Given below are band gaps of 8 crystals of space group Cmmm that contain oxygen, as calculated with TPSS using VASP. Prior to these calculations, all structures had been relaxed with PBE. The mean atomic mass is given by the chemical formula alone and was not calculated.

<table>
<tr><th>crystal</th><th>band gap (eV)</th><th>mean atomic mass (u)</th></tr>
<tr><td>MoTe2O9</td><td>0.319</td><td>41.26</td></tr>
<tr><td>ZrSnO4</td><td>2.146</td><td>45.66</td></tr>
<tr><td>TaPO4</td><td>0.000</td><td>45.99</td></tr>
<tr><td>TaAsO4</td><td>1.021</td><td>53.31</td></tr>
<tr><td>TaSbO4</td><td>0.980</td><td>61.12</td></tr>
<tr><td>Ta2O5</td><td>2.217</td><td>63.13</td></tr>
<tr><td>HfTaO4</td><td>0.000</td><td>70.57</td></tr>
<tr><td>TaBiO4</td><td>1.915</td><td>75.65</td></tr>
</table>

Down one group of the periodic table, the band gap shows no steady trend: TaPO4 0.000 eV, TaAsO4 1.021 eV, TaSbO4 0.980 eV, TaBiO4 1.915 eV. Knowing the mean atomic mass of a crystal here says little about its band gap. The mean atomic mass of ZrSnO4 (45.66 u) is close to that of TaPO4 (45.99 u). Their band gap, however, is 2.146 eV and 0.000 eV respectively.